## Longitudinal speed of sound and Young's modulus of crystals of four elements

The table below has 13 crystals of four elements in it. The columns are longitudinal speed of sound and Young's modulus. None of it is measured. It all comes from SOGGA runs in VASP 6.6.1.

```
crystal	longitudinal speed of sound (km/s)	Young's modulus (GPa)
In4SeC2S (I-4)	4.7	94.15
InAgTeSe (I2_12_12_1)	3.4	37.74
NaGa2AgSe4 (I-4)	3.5	29.38
CuAgSi4P6 (Cm)	6.8	121.29
YSc2InN4 (P4/mmm)	7.9	321.10
MgZn2SeS2 (I-4m2)	5.1	67.54
Mg2AlCuSe4 (I-42m)	4.6	50.63
Ti2Co3PtIr2 (C2/m)	6.0	408.46
Mg2GaAgSe4 (I-42m)	4.1	42.48
Hf2SiGeO8 (I-4m2)	7.0	262.40
Al4SeC2S (I-4)	7.8	157.88
Zn2BeSeS2 (I-4m2)	5.5	97.65
Zr2SiGeO8 (I-4m2)	8.2	241.84
```

Which crystal has the highest Young's modulus? That's Ti2Co3PtIr2, at 408.46 GPa. The lowest belongs to NaGa2AgSe4, at 29.38 GPa. Now compare the Young's modulus with the longitudinal speed of sound. A higher Young's modulus mostly comes with a higher longitudinal speed of sound.

But look at Ti2Co3PtIr2 and Al4SeC2S. Ti2Co3PtIr2 has the higher Young's modulus, 408.46 GPa against 157.88 GPa. Yet its longitudinal speed of sound is lower: 6.0 km/s against 7.8 km/s. There are 8 crystals here that contain selenium. On average their Young's modulus is 72.18 GPa, against 271.02 GPa for the remaining ones.